## Change in volume per atom and distance to the site's neighbours of gallium-doped crystals

We consider 12 gallium-doped crystals. Their change in volume per atom and distance to the site's neighbours were calculated with UPET at the PET-OMat-S level and are listed below.

```
crystal    crystal structure                      defect  change in volume (%)  mean distance to neighbours (Å)
MnSi2O5                 C2/c  Ga-doped, cell of 32 atoms                   4.7                            1.827
ZnSiN2                   R3m  Ga-doped, cell of 28 atoms                   1.0                            1.857
CdO              zinc blende  Ga-doped, cell of 32 atoms                  −2.1                            1.910
ZnCdO2                  P3m1  Ga-doped, cell of 36 atoms                   0.0                            1.925
GeSn3O8                 Cmmm  Ga-doped, cell of 24 atoms                  −1.7                            2.026
ZnMoO4                  P2/c  Ga-doped, cell of 24 atoms                  −1.5                            2.043
Co4NiSi10               R-3m  Ga-doped, cell of 45 atoms                   0.6                            2.400
CaSi2                   R-3m  Ga-doped, cell of 24 atoms                   0.6                            2.425
SiGe3                     Cm  Ga-doped, cell of 32 atoms                   0.1                            2.435
Zn2CdSe3                P3m1  Ga-doped, cell of 36 atoms                  −0.6                            2.485
Cr2CdSe4              spinel  Ga-doped, cell of 28 atoms                  −1.2                            2.526
AlPt                   P2_13  Ga-doped, cell of 32 atoms                   0.2                            2.652
```

Of the crystals listed, Ga-doped MnSi2O5 has the largest change in volume per atom, 4.7 %, and Ga-doped CdO the smallest, −2.1 %. For this set, the change in volume per atom and the distance to the site's neighbours appear to be unrelated. A mean change in volume per atom of 1.4 % is found for the 5 crystals that contain silicon, compared with −1.0 % for the rest.